Bulk modulus, formation energy and shear modulus for a set of crystals of two elements

Listed below are 11 crystals of two elements together with their bulk modulus, formation energy and shear modulus, as calculated in VASP at the optB86b-vdW level.

| crystal | bulk modulus (GPa) | formation energy (eV/atom) | shear modulus (GPa) |
|---|---|---|---|
| Co2P (antifluorite) | 232.11 | -0.587 | 114 |
| TaGe (rock salt) | 157.59 | 0.115 | 62 |
| SiGe (zinc blende) | 76.00 | 0.038 | 54 |
| NbGe (rock salt) | 147.45 | -0.117 | 53 |
| InN (zinc blende) | 127.69 | -0.025 | 50 |
| ZrGe (rock salt) | 114.67 | -0.791 | 49 |
| NiSi2 (fluorite) | 145.84 | -0.336 | 47 |
| AlAs (zinc blende) | 69.86 | -0.492 | 39 |
| ThBi (CsCl type) | 79.60 | -0.595 | 30 |
| PtSn2 (fluorite) | 99.05 | -0.469 | 24 |
| NiCu2 (fluorite) | 124.95 | 0.456 | 8 |

Knowing the bulk modulus of a crystal here tells us little about its formation energy. The highest formation energy in the table belongs to NiCu2, at 0.456 eV/atom, and the lowest to ZrGe, at -0.791 eV/atom.